### C-axis phonon-limited resistivity at 300 K and transverse speed of sound of crystals of space group P3m1

Below are 9 crystals of space group P3m1. Their c-axis phonon-limited resistivity at 300 K and transverse speed of sound were calculated using PBEsol as implemented in the unnamed code.

| crystal | c-axis phonon-limited resistivity at 300 K (μΩ cm) | transverse speed of sound (km/s) |
|---|---|---|
| WMoB | 8.8 | 3.61 |
| TaWMoP3 | 13.6 | 3.63 |
| Al3CuAg | 13.8 | 2.37 |
| InCuPd2 | 14.6 | 1.95 |
| ZrHf2VN4 | 36.7 | 3.66 |
| V3Ga2WC2 | 72.2 | 3.86 |
| TiCuAg | 82.7 | 1.91 |
| Hf2WCN2 | 159.9 | 3.57 |
| TaMoCO | 182.9 | 2.94 |

The c-axis phonon-limited resistivity at 300 K ranges from 8.8 μΩ cm for WMoB to 182.9 μΩ cm for TaMoCO. In this table there is no clear relation between transverse speed of sound and c-axis phonon-limited resistivity at 300 K.